**Point defects in crystals that contain oxygen, calculated gap between filled and empty levels and distance to the site's neighbours**

Calculated values (HSEsol, the unnamed code) of the gap between filled and empty levels and distance to the site's neighbours for 12 point defects in crystals that contain oxygen follow.

| crystal | crystal structure | defect | gap between filled and empty levels (eV) | mean distance to neighbours (Å) |
|---|---|---|---|---|
| WO3 | P4/nmm | V-doped, cell of 32 atoms | 0.00 | 1.8132 |
| Ta2O5 | Cmmm | 10% H | 0.06 | 1.8972 |
| Y2O3 | Ia-3 | Pb-doped, cell of 40 atoms | 0.94 | 2.3377 |
| ZrO2 | P2_1/c | Bi-doped, cell of 48 atoms | 0.99 | 2.2378 |
| Ca2Nb2O7 | Fd-3m | Na-doped, cell of 44 atoms | 1.05 | 2.3320 |
| KNbO3 | Amm2 | N-doped, cell of 40 atoms | 1.69 | 2.0340 |
| BiFeO3 | R3c | Ag-doped, cell of 40 atoms | 1.83 | 2.1243 |
| SiO2 | Ibam | H-doped, cell of 54 atoms | 2.66 | 1.7959 |
| LiNbO3 | R3c | 25% Cu | 2.67 | 2.3551 |
| YVO4 | I4_1/a | S-doped, cell of 24 atoms | 2.84 | 2.1300 |
| KZn2BBr2O3 | R32 | Cd-doped, cell of 63 atoms | 5.05 | 2.1460 |
| Y2Si2O7 | C2/m | 25% Sc | 6.64 | 2.1246 |

No clear link between distance to the site's neighbours and gap between filled and empty levels appears here. Distance to the site's neighbours ranges from 1.7959 Å for H-doped SiO2 to 2.3551 Å for LiNbO3 with 25% Cu. The mean distance to the site's neighbours is 2.2404 Å among the 3 crystals that contain niobium and 2.0674 Å among the rest.